Crystals of two elements compared by density, density of states near the Fermi level and volume per atom

Below, density, density of states near the Fermi level and volume per atom for 11 crystals of two elements. All of it was calculated in the unnamed code at the r2SCAN+D4 level.

```
crystal     structure  density (g/cm³)  DOS within 0.2 eV of the Fermi level (states/eV per atom)  volume per atom (Å³)
Th2Ga          I4/mcm            10.79                                                      0.874                 27.39
In2Au    antifluorite            10.13                                                      0.327                 23.32
LaHg        CsCl type             9.60                                                      1.402                 29.35
ThB6            Pm-3m             7.17                                                      0.214                  9.82
LaO2           I4/mmm             6.99                                                      0.391                 13.54
LaN2           I4/mmm             6.45                                                      0.624                 14.33
LaH2         fluorite             5.23                                                      0.300                 14.92
Al3Cu2          P-3m1             4.81                                                      0.209                 14.37
CuS          P4_2/mmc             4.51                                                      0.382                 17.59
KN3            I4/mcm             1.22                                                      1.800                 27.67
KP3            I4/mcm             1.18                                                      2.558                 46.30
```

Looking at density, the range runs from 1.18 g/cm³ for KP3 up to 10.79 g/cm³ for Th2Ga. There is no clear pattern between density and density of states near the Fermi level across these crystals.